### Results for crystals that contain zinc: Young's modulus and mean nearest-neighbour distance

The table lists Young's modulus and mean nearest-neighbour distance for 7 crystals that contain zinc, calculated with SevenNet-0 in SevenNet 0.13.0.

```
crystal     structure  Young's modulus (GPa)  mean nearest-neighbour distance (Å)
HfZn3Al2Ga       C2/m                   79.2                                2.807
Na2MnZnAs2      P-4m2                   31.8                                2.761
Zn4Te3Se        P-43m                   40.5                                2.588
Mg6ZnO7        I4/mmm                  212.8                                2.124
MgZnF4           Cmmm                  102.8                                2.028
Mg2Zn3O5          R3m                  111.8                                1.998
ZnGeN2            R3m                  173.8                                1.893
```

The Young's modulus ranges from 31.8 GPa for Na2MnZnAs2 to 212.8 GPa for Mg6ZnO7. Mean nearest-neighbour distance and Young's modulus tend to move in opposite directions here. Crystals with a larger mean nearest-neighbour distance mostly show a lower Young's modulus. Mg6ZnO7 and Mg2Zn3O5 do not follow this tendency. Mg6ZnO7 has the larger mean nearest-neighbour distance (2.124 Å against 1.998 Å), but its Young's modulus is higher (212.8 GPa against 111.8 GPa). Separating the 3 crystals that contain magnesium from the others gives mean Young's moduli of 142.5 GPa and 81.3 GPa, respectively.